We consider 8 crystals of space group Cm. Their effective electron mass and band gap were computed in VASP 6.6.1 at the r2SCAN+D4 level and are listed below. The structures used here come from an earlier relaxation with r2SCAN. One column differs in kind. The mean atomic mass follows from the formula and is not a calculated result. Calculations of this kind do not show whether all of these crystals can be made. Some of them exist only on paper.

| crystal | mean atomic mass (u) | electron mass (mₑ) | band gap (eV) |
|---|---|---|---|
| Mg2ZnCd2O5 | 42 | 0.243 | 1.31 |
| Mg5Te3Se2 | 66 | 0.207 | 2.83 |
| Al2GaCd3As3Se3 | 77 | 0.097 | 1.31 |
| ZnCd9Hg2S12 | 78 | 0.137 | 1.27 |
| Cd3HgS4 | 83 | 0.118 | 1.06 |
| Zn5Te3Se2 | 87 | 0.117 | 1.59 |
| MgCd2HgTe2S2 | 96 | 0.125 | 0.48 |
| Cd5Te3Se2 | 110 | 0.088 | 0.96 |

Crystals with a larger band gap tend to have a lower mean atomic mass. The rule is not strict. Zn5Te3Se2 is an exception. Its band gap is larger than that of ZnCd9Hg2S12 (1.59 eV against 1.27 eV). Yet its mean atomic mass, 87 u, is higher than that of ZnCd9Hg2S12, 78 u. At the top of the range lies Mg5Te3Se2, with a band gap of 2.83 eV. At the bottom lies MgCd2HgTe2S2, with 0.48 eV. We may divide the table into two groups. The 3 crystals that contain sulfur have a mean band gap of 0.94 eV. The others have one of 1.60 eV.